# Crystals that contain yttrium compared by Poisson's ratios

Below are Poisson's ratios of 12 crystals that contain yttrium. None of the values is measured. They were computed in VASP with PBEsol. The mean atomic mass is not a calculated result. It follows from the formula.

```
crystal          structure  mean atomic mass (u)  Poisson's ratio
Y2ScAlN4              P2/m                  38.2            0.242
LaY                 P4/mmm                 113.9            0.246
YScAlN3               P2/m                  33.8            0.246
YScNi2Bi2            P-4m2                 111.5            0.249
YZrHf2               P-6m2                 134.3            0.264
YPdSb         half-Heusler                 105.7            0.289
YAlO3                  R32                  32.8            0.312
La3YSe4              Pm-3m                 102.7            0.313
CsKY2Cd2N4           I-42m                  63.1            0.329
Y2Ti4AgAuO12            Pm                  43.3            0.348
LaYV2O8              I-4m2                  38.1            0.351
YAuO2                 R-3m                  79.5            0.395
```

No clear trend links the Poisson's ratio to the mean atomic mass here. YAuO2 has the highest Poisson's ratio in the table: 0.395. Y2ScAlN4 has the lowest: 0.242.